I ran PBE+D3(BJ) calculations in GPAW for 8 crystals that contain tungsten. The table gives their formation energies. The mean atomic mass column comes straight from the formula, not from any calculation.

| crystal | structure | mean atomic mass (u) | formation energy (eV/atom) |
|---|---|---|---|
| TiReWMoS8 | Pmm2 | 64.20 | -1.01 |
| TaWS4 | Pmma | 82.17 | -1.07 |
| Nb2W2Se5S3 | Pm | 87.04 | -0.84 |
| Ti2WMoTe3Se4S | Pm | 92.19 | -0.64 |
| W2Se3S | P-3m1 | 106.11 | -0.66 |
| WMoTeSe3 | Pmc2_1 | 107.38 | -0.50 |
| TaW2SnSe8 | Pmm2 | 108.26 | -0.40 |
| TaWTe2S2 | Pm | 114.02 | -0.57 |

Crystals with a higher formation energy mostly have a higher mean atomic mass as well. It is a tendency, not a strict rule. TiReWMoS8 is one case that doesn't fit. Its formation energy of -1.01 eV/atom is higher than the -1.07 eV/atom of TaWS4. Its mean atomic mass of 64.20 u is lower than the 82.17 u of TaWS4.